The table lists 12 crystals of space group Pmmm that contain oxygen with their formation energy, net spin moment per atom and lattice parameter a, calculated with PBEsol in the unnamed code.

```
crystal     formation energy (eV/atom)  net moment per atom (μB)   a (Å)
Sr2ScMnO5F                      -2.887                      0.30  3.9351
HfTiNbVO8                       -2.886                      0.14  3.0368
Ti2NbVO8                        -2.798                      0.13  2.9440
Sr2MnAlO5F                      -2.793                      0.30  3.7695
HfTiV2O8                        -2.785                      0.17  2.9625
HfV3O8                          -2.603                      0.25  2.9436
HfNbVMoO8                       -2.534                      0.30  3.1039
HfNbVWO8                        -2.533                      0.18  2.9849
Sr2MnGaO5F                      -2.474                      0.30  3.7964
HfNbVIrO8                       -2.307                      0.10  3.1234
Sr2MnInO5F                      -2.300                      0.30  3.9519
NbVIr2O8                        -1.687                      0.05  3.0687
```

Knowing the formation energy of a crystal in this table says little about its lattice parameter a. A mean formation energy of -2.823 eV/atom holds for the 3 crystals that contain titanium, against -2.458 eV/atom for the rest.